Results for crystals of space group P4/nmm: volume per atom, density and density of states near the Fermi level

This table contains volume per atom, density and density of states near the Fermi level of 13 crystals of space group P4/nmm, computed at the PBE level with GPAW.

```
crystal   volume per atom (Å³)  density (g/cm³)  DOS within 0.2 eV of the Fermi level (states/eV per atom)
GaAuTe2                 24.858              8.7                                                        0.4
FeS                     15.521              4.7                                                        0.9
InBi                    30.967              8.7                                                        0.3
ZrCuPb2                 22.136             10.7                                                        0.5
Cu2Ge                   14.142              7.8                                                        0.4
VMnP                    12.209              6.2                                                        0.8
LiNiP                   13.578              3.9                                                        0.7
ZrInCuBi                21.344              9.3                                                        0.4
MgMnGe                  16.403              5.1                                                        0.6
HfTaC2                  11.881             13.4                                                        0.3
SrRuN2                  14.575              6.2                                                        0.6
BaZn2Ga2                22.685              6.0                                                        0.5
Pd2PbAs2                20.323              9.3                                                        0.5
```

The highest density in the table is found for HfTaC2 (13.4 g/cm³), the lowest for LiNiP (3.9 g/cm³). Where the density is higher, the density of states near the Fermi level is usually lower. One exception is given by ZrCuPb2 and InBi, with values of density of 10.7 g/cm³ and 8.7 g/cm³ and values of density of states near the Fermi level of 0.5 states/eV per atom and 0.3 states/eV per atom. Here the crystal with the higher density, ZrCuPb2, has the higher density of states near the Fermi level.